**Calculated Poisson's ratio and volume per atom of crystals of space group Pmma**

Below are calculated values of Poisson's ratio and volume per atom for 13 crystals of space group Pmma. All calculations used PET-OMat-S in UPET.

```json
[
  {"crystal": "VWN2", "Poisson's ratio": 0.22, "volume per atom (Å³)": 9.5},
  {"crystal": "MnFe2Ni3", "Poisson's ratio": 0.23, "volume per atom (Å³)": 11.3},
  {"crystal": "ZrWN2", "Poisson's ratio": 0.27, "volume per atom (Å³)": 11.3},
  {"crystal": "TiNbCo4", "Poisson's ratio": 0.27, "volume per atom (Å³)": 12.4},
  {"crystal": "FeCoB2", "Poisson's ratio": 0.28, "volume per atom (Å³)": 7.9},
  {"crystal": "VWO5", "Poisson's ratio": 0.29, "volume per atom (Å³)": 11.7},
  {"crystal": "TaNbCN", "Poisson's ratio": 0.29, "volume per atom (Å³)": 11.0},
  {"crystal": "CoNiAs2", "Poisson's ratio": 0.33, "volume per atom (Å³)": 14.1},
  {"crystal": "ZrTiGe2", "Poisson's ratio": 0.34, "volume per atom (Å³)": 17.9},
  {"crystal": "Ni3AuSn4", "Poisson's ratio": 0.35, "volume per atom (Å³)": 18.9},
  {"crystal": "Fe2CoPd", "Poisson's ratio": 0.35, "volume per atom (Å³)": 12.7},
  {"crystal": "RuW", "Poisson's ratio": 0.38, "volume per atom (Å³)": 15.0},
  {"crystal": "ThErAu2", "Poisson's ratio": 0.41, "volume per atom (Å³)": 25.1}
]
```

The Poisson's ratio and the volume per atom tend to rise together. Where the Poisson's ratio is higher, the volume per atom is mostly larger. The tendency does not hold for FeCoB2 and MnFe2Ni3. Although FeCoB2 has the higher Poisson's ratio, 0.28 against 0.23, its volume per atom of 7.9 Å³ is smaller than the 11.3 Å³ of MnFe2Ni3. Averaged over the 3 crystals that contain nitrogen, the Poisson's ratio is 0.26. Over the remaining crystals it is 0.32.